The table lists the formation energy, density and mean nearest-neighbour distance of 7 crystals that contain tantalum, which we calculate with r2SCAN in VASP 6.6.1.

| crystal | formation energy (eV/atom) | density (g/cm³) | mean nearest-neighbour distance (Å) |
|---|---|---|---|
| HfTaC2 (C2/m) | -0.9840 | 13.59 | 2.254 |
| TaSbS2 (P-6m2) | -0.8372 | 7.29 | 2.544 |
| Ba2TaPO6 (P4/mmm) | -2.6663 | 7.09 | 2.159 |
| Ta2Ge2SnC (I-4m2) | 0.2384 | 8.20 | 2.351 |
| TaPb2BiO6 (Amm2) | -1.8604 | 8.86 | 2.073 |
| HfTa7N8 (Cmmm) | -1.1060 | 14.96 | 2.183 |
| LiTaO3 (R3c) | -2.9738 | 7.42 | 1.942 |

We see mean nearest-neighbour distance and formation energy move together in most rows: a crystal with a larger mean nearest-neighbour distance usually has a higher formation energy. The tendency does not hold for TaSbS2 and Ta2Ge2SnC. Although TaSbS2 has the larger mean nearest-neighbour distance of the two, 2.544 Å against 2.351 Å, its formation energy of -0.8372 eV/atom is lower than the 0.2384 eV/atom of Ta2Ge2SnC.

Of all entries, Ta2Ge2SnC shows the highest formation energy (0.2384 eV/atom) and LiTaO3 the lowest formation energy (-2.9738 eV/atom). Ba2TaPO6 and HfTa7N8 have nearly the same mean nearest-neighbour distance (2.159 Å and 2.183 Å), but clearly different values of formation energy: -2.6663 eV/atom and -1.1060 eV/atom.